For 9 crystals of four elements, the transverse speed of sound and bulk modulus were calculated with PET-OMat-S, using UPET 0.3.1, and are collected in the table below.

```
crystal,structure,transverse speed of sound (km/s),bulk modulus (GPa)
CdNiTeSe,R3m,1.143,51
Zn3Hg5SeS7,P3m1,1.750,52
Sr2Au3PdGe4,Ibam,1.578,67
Ti4Al3Si4Ge,C2,3.927,117
ScNbMnCo,P4mm,2.921,143
Hf2FeAgO6,R3,2.592,157
Ti2ZnNiO6,R3,3.679,172
Zr2TiCrN4,P2/m,4.235,222
ZrHf2WN4,P-3m1,3.209,254
```

On the whole, the bulk modulus and the transverse speed of sound rise together: where the bulk modulus is higher, the transverse speed of sound is mostly higher too. Compare Hf2FeAgO6 with Ti4Al3Si4Ge: the bulk modulus is higher for Hf2FeAgO6 (157 GPa) than for Ti4Al3Si4Ge (117 GPa), while the transverse speed of sound of Hf2FeAgO6 (2.592 km/s) is lower than that of Ti4Al3Si4Ge (3.927 km/s). This is an exception to the tendency.

With 4.235 km/s, the transverse speed of sound of Zr2TiCrN4 is the highest in the table. The transverse speed of sound of CdNiTeSe, 1.143 km/s, is the lowest. Among the crystals, 3 contain titanium. Their mean transverse speed of sound is 3.947 km/s, while the other crystals have a mean of 2.199 km/s.